This table holds calculated minimum optical phonon frequency and minimum direct gap for 13 crystals that contain oxygen. The calculations used PBE+D3(BJ) as implemented in CP2K 2026.2.

```
crystal       structure  min. optical phonon at Γ (cm⁻¹)  minimum direct gap (eV)
ZnPbO2           P4/nmm                             31.4                     0.98
TeO3               R-3c                            157.2                     0.50
Li2O       antifluorite                            457.0                     5.57
GaInO3              R-3                            129.0                     1.63
KBiO2              R-3m                             60.9                     1.67
LaAgO2             R-3m                             79.5                     3.21
LiGaO2             R-3m                            218.7                     3.99
LiBiO3             R-3c                           -180.1                     0.47
ZnO            P4_2/mnm                             42.1                     0.79
GaInCu2O4         P-3m1                             24.5                     0.88
CeO2           fluorite                            297.5                     2.16
PbO              P4/nmm                             81.4                     2.00
LaCuO2             R-3m                            108.6                     2.66
```

Li2O has the largest minimum direct gap in the table (5.57 eV), and LiBiO3 has the smallest minimum direct gap (0.47 eV). A larger minimum direct gap mostly goes with a higher minimum optical phonon frequency in this table.

KBiO2 runs against this: its minimum direct gap is larger than that of TeO3 (1.67 eV against 0.50 eV), yet its minimum optical phonon frequency is lower (60.9 cm⁻¹ against 157.2 cm⁻¹). Mean minimum direct gap: 3.34 eV for the 3 crystals that contain lithium, 1.65 eV for the rest. The table lists phonon frequencies, with imaginary ones written as negative numbers. A single imaginary frequency is enough to show that the structure is not stable in this form.